### Screening point defects in crystals that contain silicon by outward shift of the neighbours, defect formation energy and maximum shift of a host atom

Here we give the outward shift of the neighbours, defect formation energy and maximum shift of a host atom for 12 point defects in crystals that contain silicon. These are calculated values, obtained with PET-OMat-S in UPET.

| crystal | crystal structure | defect | mean outward shift of neighbours (Å) | defect formation energy (eV) | max. shift of a host atom (Å) |
|---|---|---|---|---|---|
| Si3Ge3N8 | P-6 | N-on-Si antisite, cell of 28 atoms | -0.002 | 9.649 | 0.31 |
| Si5SnC6 | Cm | Si vacancy (site 1 of 5), cell of 23 atoms | 0.441 | 6.286 | 0.77 |
| Si2GeSn3N8 | Imm2 | Sn vacancy (6-fold site), cell of 27 atoms | 0.068 | 6.257 | 0.14 |
| NiSi | Pnma | Si-on-Ni antisite, cell of 32 atoms | 0.044 | 3.494 | 0.19 |
| Si | Cmcm | Si vacancy (site 1 of 3), cell of 35 atoms | -0.162 | 3.306 | 0.37 |
| ZrTiSiGe | Pm | Ti vacancy (site 4 of 4), cell of 31 atoms | -0.061 | 2.380 | 0.14 |
| Si4Ge3C | P-43m | C-on-Si antisite, cell of 64 atoms | -0.380 | 2.310 | 0.38 |
| Si3Ge5 | P3m1 | Ge vacancy (site 1 of 5), cell of 31 atoms | -0.202 | 2.281 | 0.47 |
| UOs2Si2 | I4/mmm | Os vacancy, cell of 29 atoms | -0.246 | 1.771 | 0.25 |
| TiTaSi2 | R-3m | Si vacancy, cell of 27 atoms | 0.025 | 1.730 | 0.06 |
| CrSi2 | I4/mmm | Cr-on-Si antisite, cell of 27 atoms | 0.003 | 1.025 | 0.03 |
| Si3Ge3SnC | R3m | Si-on-C antisite, cell of 32 atoms | 0.368 | -0.838 | 0.37 |

The C-on-Si antisite in Si4Ge3C and the Si vacancy in Si5SnC6 mark the lower and upper limits of the outward shift of the neighbours, with -0.380 Å and 0.441 Å respectively. We see no consistent pattern linking defect formation energy to outward shift of the neighbours among these crystals. Averaged over the 3 crystals that contain tin, the outward shift of the neighbours is 0.292 Å. For the remaining crystals the mean is -0.109 Å.

Each defect is neutral, and its energy is for atoms exchanged with the pure elements.